The following 11 point defects in crystals that contain iron were calculated with MACE-MPA-0 in MACE, and the table reports their defect formation energy, outward shift of the neighbours and maximum shift of a host atom.

```
crystal      crystal structure                                                                        defect  defect formation energy (eV)  mean outward shift of neighbours (Å)  max. shift of a host atom (Å)
TaFeSb                   I-4m2         Ta vacancy, −0.5% biaxial strain in the (001) plane, cell of 23 atoms                         1.673                                 0.090                           0.12
V2MnFe                  P4/mmm                                            Fe-on-V antisite, cell of 32 atoms                         0.689                                 0.022                           0.05
FeCoB                     Ima2  Co-on-Fe antisite, +1.5% biaxial strain in the (001) plane, cell of 24 atoms                         0.102                                -0.001                           0.02
Mg3FeB8                   Cmmm                                    Mg vacancy (site 2 of 2), cell of 23 atoms                         2.041                                -0.003                           0.08
FeNi                    P4/mmm                                           Ni-on-Fe antisite, cell of 32 atoms                         0.009                                -0.010                           0.02
Fe3N                    P6_322                                                  Fe vacancy, cell of 23 atoms                         1.141                                -0.015                           0.08
TiFeB2                  Pmn2_1                                           Fe-on-Ti antisite, cell of 32 atoms                         1.437                                -0.039                           0.06
Fe2Ni2PdPt3               Cmmm                                           Fe-on-Pd antisite, cell of 32 atoms                         0.010                                -0.041                           0.05
Al2FeB6                   C2/m                                            B-on-Al antisite, cell of 27 atoms                         1.837                                -0.067                           0.56
Cr3Fe3Ge2                P-6m2                                    Ge vacancy (site 1 of 2), cell of 23 atoms                         2.470                                -0.088                           0.10
FeRu2Sn                Heusler                                           Fe-on-Sn antisite, cell of 32 atoms                         1.050                                -0.093                           0.09
```

Among the crystals listed, the Ge vacancy in Cr3Fe3Ge2 has the highest defect formation energy, at 2.470 eV, while the Ni-on-Fe antisite in FeNi has the lowest, at 0.009 eV. There is a general tendency for the maximum shift of a host atom to increase along with the defect formation energy, with some departures from it. The trend does not hold for the Mg vacancy in Mg3FeB8 and the Ta vacancy in TaFeSb. Although the defect formation energy of the Mg vacancy in Mg3FeB8 is higher (2.041 eV compared with 1.673 eV), its maximum shift of a host atom of 0.08 Å is smaller than the 0.12 Å of the Ta vacancy in TaFeSb. Each defect is neutral, and its energy is stated for atoms exchanged with the pure elements.